**Calculated ionisation energy and surface energy for films with (110) faces**

For 14 films with (110) faces I have put together the ionisation energy and surface energy below. None of these numbers are measured. They come from PBEsol calculations run in VASP 6.6.1.

| crystal | crystal structure | film | ionisation energy (eV) | surface energy (J/m²) |
|---|---|---|---|---|
| MgVO3(110) | Cmcm | 9.3 Å | 3.910 | 1.203 |
| HgS(110) | zinc blende | 8.3 Å | 5.556 | 0.220 |
| Li4PC2N3(110) | Amm2 | 4.0 Å | 4.943 | 0.148 |
| Cs2RbI3(110) | I4/mmm | 7.5 Å | 5.505 | 0.075 |
| MgZnSe2(110) | I-42d | 6.2 Å | 5.870 | 0.479 |
| Mg2ZnCdO4(110) | P4mm | 6.6 Å | 4.887 | 0.682 |
| GaBi(110) | zinc blende | 8.9 Å | 4.055 | 0.411 |
| Ba2YNbO6(110) | Fm-3m | 6.0 Å | 5.017 | 1.265 |
| GeSe2(110) | I-42d | 10.2 Å | 6.059 | 0.512 |
| LiTeH(110) | Pmc2_1 | 11.2 Å | 4.976 | 0.157 |
| InP(110) | zinc blende | 10.4 Å | 5.180 | 0.690 |
| PbS(110) | rock salt | 18.8 Å | 4.263 | 0.477 |
| BiVO4(110) | I4_1/amd | 10.3 Å | 7.652 | 0.525 |
| TlBr(110) | rock salt | 18.6 Å | 5.225 | 0.168 |

If you sort the crystals by ionisation energy, the surface energy jumps around without any clear trend.